### Results for point defects in crystals that contain nitrogen: maximum atomic spin moment and maximum gap near the Fermi level

This table summarises the maximum atomic spin moment and maximum gap near the Fermi level of 8 point defects in crystals that contain nitrogen. Each value comes from an LDA calculation run in GPAW. Before these calculations, all structures had been relaxed with PBE.

```
crystal,crystal structure,defect,max. spin moment of an atom (μB),max. gap near the Fermi level (eV)
AlN,–,"Al vacancy, sheet, cell of 31 atoms",0.31,2.0
LiH2N,I-4,"H vacancy (site 1 of 2), cell of 31 atoms",0.28,2.3
AlGa2N3,P3m1,"Al vacancy (site 1 of 2), cell of 35 atoms",0.25,1.6
Al5GaN6,P31m,16.7% C,0.17,3.0
Si5GeN8,I-4,"N vacancy (next to 1 Ge and 2 Si), cell of 27 atoms",0.16,1.3
AlBN2,P3m1,"Pb-doped, cell of 36 atoms",0.14,2.0
YAl2GaN4,P3m1,"N vacancy (next to 1 Al), cell of 31 atoms",0.09,0.9
Si2GeN4,I-42d,12.5% In,0.06,2.5
```

The largest maximum gap near the Fermi level in the table belongs to Al5GaN6 with 16.7% C, at 3.0 eV, and the smallest to the N vacancy in YAl2GaN4, at 0.9 eV. Within this set, knowing the maximum gap near the Fermi level of a crystal says little about its maximum atomic spin moment.